# Computed volume per atom and density of crystals of the CsCl type

MACE calculations with MACE-MPA-0 give the volume per atom and density of the 9 crystals of the CsCl type listed here. Mean atomic masses derive from the chemical formulas, not from the calculations.

| crystal | volume per atom (Å³) | density (g/cm³) | mean atomic mass (u) |
|---|---|---|---|
| RhRu | 14.65 | 11.6 | 101.99 |
| RuMo | 14.99 | 10.9 | 98.51 |
| TiTa | 17.36 | 10.9 | 114.41 |
| MgCd | 21.43 | 5.3 | 68.36 |
| GaSb | 23.02 | 6.9 | 95.74 |
| LaAg | 28.13 | 7.3 | 123.39 |
| CaCd | 28.62 | 4.4 | 76.24 |
| SrCd | 33.95 | 4.9 | 100.02 |
| BaCd | 38.30 | 5.4 | 124.87 |

The volume per atom ranges from 14.65 Å³ for RhRu to 38.30 Å³ for BaCd. Density and volume per atom tend to move in opposite directions across the table. LaAg and MgCd run against this trend. The density of LaAg is higher (7.3 g/cm³ against 5.3 g/cm³), but its volume per atom is larger (28.13 Å³ against 21.43 Å³). LaAg has more volume per atom than MgCd, yet a higher density. The reason is its mean atomic mass of 123.39 u, compared with 68.36 u.